The following 13 crystals that contain aluminium are shown with band gap and effective hole mass. The calculations used LDA and were run in VASP 6.6.1. The crystal structures used here were relaxed beforehand with PBE+D3(BJ). The mean atomic mass needs no calculation. The formula alone fixes it.

| crystal | band gap (eV) | hole mass (mₑ) | mean atomic mass (u) |
|---|---|---|---|
| AlGa9In2Se12 (P31m) | 0.6 | 0.18 | 76.32 |
| AlGaTe2 (P3m1) | 0.3 | 0.22 | 87.98 |
| AlAgCl4 (C2/m) | 2.7 | 2.80 | 46.11 |
| Al3GaTeSe3 (Cm) | 0.9 | 0.32 | 64.40 |
| AlS (P6_3mc) | 1.3 | 0.58 | 29.52 |
| AlB5N6 (R32) | 3.7 | 0.97 | 13.76 |
| Al2Ga9InSe12 (P31m) | 0.8 | 0.21 | 72.66 |
| Al2SeS (Cm) | 1.1 | 0.47 | 41.25 |
| ZnAl2P2I2 (Fmm2) | 0.6 | 0.62 | 62.16 |
| Al3Ga5Se6S2 (P3m1) | 0.9 | 0.31 | 60.47 |
| Al2SeS (P-6m2) | 1.1 | 0.47 | 41.25 |
| Al8Te3Se3S2 (P3m1) | 0.6 | 0.32 | 56.23 |
| AlGaIn2TeSe3 (Cm) | 0.5 | 0.16 | 86.36 |

A higher mean atomic mass goes with a smaller band gap in most cases here. An exception is Al3GaTeSe3. It has a higher mean atomic mass than Al8Te3Se3S2 (64.40 u and 56.23 u), yet a larger band gap (0.9 eV and 0.6 eV). Al2Ga9InSe12 against ZnAl2P2I2 is a further exception. For Al2Ga9InSe12 the mean atomic mass is 72.66 u, for ZnAl2P2I2 it is 62.16 u, so Al2Ga9InSe12 has the higher mean atomic mass. The band gap of Al2Ga9InSe12 is 0.8 eV, which is larger than 0.6 eV. The table can be split by whether the crystals contain gallium. The 6 that do have a mean band gap of 0.7 eV. The others have a mean of 1.6 eV. Of these crystals, AlB5N6 has the largest band gap, at 3.7 eV. AlGaTe2 has the smallest band gap, at 0.3 eV. Measured band gaps are usually larger than those calculated with LDA.